Table of surface energy and band gap for films with (11-20) faces

Calculations with PBEsol in VASP yield the surface energy and band gap for 10 films with (11-20) faces. These values make up the table.

```
crystal	crystal structure	film	surface energy (J/m²)	band gap (eV)
Zr2Ti2CN3(11-20)	R3m	6.3 Å	3.001	0.000
ZrHfCO(11-20)	R3m	6.5 Å	2.884	0.000
FePt(11-20)	R-3m	6.7 Å	2.309	0.000
TiRh(11-20)	WC type	10.0 Å	1.929	0.000
LuZrHf2(11-20)	P-6m2	6.4 Å	1.718	0.000
Al2NiAg(11-20)	R-3m	8.4 Å	1.444	0.000
BaSrNF(11-20)	R3m	5.8 Å	0.851	0.381
Ga3AlAs4(11-20)	R3m	6.0 Å	0.764	0.154
MgZn2CdS4(11-20)	P3m1	7.8 Å	0.446	2.444
Cd5TeSeS3(11-20)	R3m	6.4 Å	0.357	1.575
```

The surface energy and the band gap broadly run in opposite directions. Compare BaSrNF(11-20) with Ga3AlAs4(11-20). The surface energy is 0.851 J/m² for BaSrNF(11-20) and 0.764 J/m² for Ga3AlAs4(11-20). The band gap, however, is 0.381 eV for BaSrNF(11-20) and 0.154 eV for Ga3AlAs4(11-20), so it is larger for BaSrNF(11-20). Of all crystals in the table, Zr2Ti2CN3(11-20) has the highest surface energy, at 3.001 J/m². The lowest surface energy belongs to Cd5TeSeS3(11-20), at 0.357 J/m².